We now look at 9 crystals that contain sodium. Their effective electron mass, electronic permittivity and density, as given below, come from PBEsol calculations carried out in VASP. The mean atomic mass is not a calculated result. It follows directly from the chemical formula.

\begin{tabular}{lrrrrr}
\hline
crystal & structure & electron mass (mₑ) & mean atomic mass (u) & electronic relative permittivity & density (g/cm³) \\
\hline
Na2GeO3 & Cmc2\_1 & 0.42 & 27.8 & 2.735 & 3.3 \\
Na2CdS2 & Ibam & 0.23 & 44.5 & 4.603 & 3.2 \\
KNaH2O2 & Pm & 0.48 & 16.0 & 2.405 & 2.0 \\
Cs3NaI4 & Pm-3m & 0.39 & 116.2 & 2.958 & 3.7 \\
KNaSb2O6 & R3 & 0.41 & 40.2 & 3.243 & 4.6 \\
NaLaZr2O6 & Imm2 & 1.09 & 44.0 & 4.840 & 5.5 \\
Na4SeSO8 & F222 & 0.68 & 23.6 & 2.395 & 2.9 \\
Na4MgCdCl8 & P2/m & 0.47 & 36.6 & 2.879 & 2.7 \\
Cs2NaAlCl6 & Fm-3m & 0.42 & 52.8 & 2.944 & 3.3 \\
\hline
\end{tabular}

Crystals with a higher electronic permittivity mostly have a higher density as well, although this is a tendency rather than a strict rule. Compare Na2CdS2 with Cs3NaI4. Although the electronic permittivity of Na2CdS2 (4.603) is higher than that of Cs3NaI4 (2.958), the density of Na2CdS2 (3.2 g/cm³) is lower than that of Cs3NaI4 (3.7 g/cm³). For the electronic permittivity, the two extremes are NaLaZr2O6, at 4.840, and Na4SeSO8, at 2.395.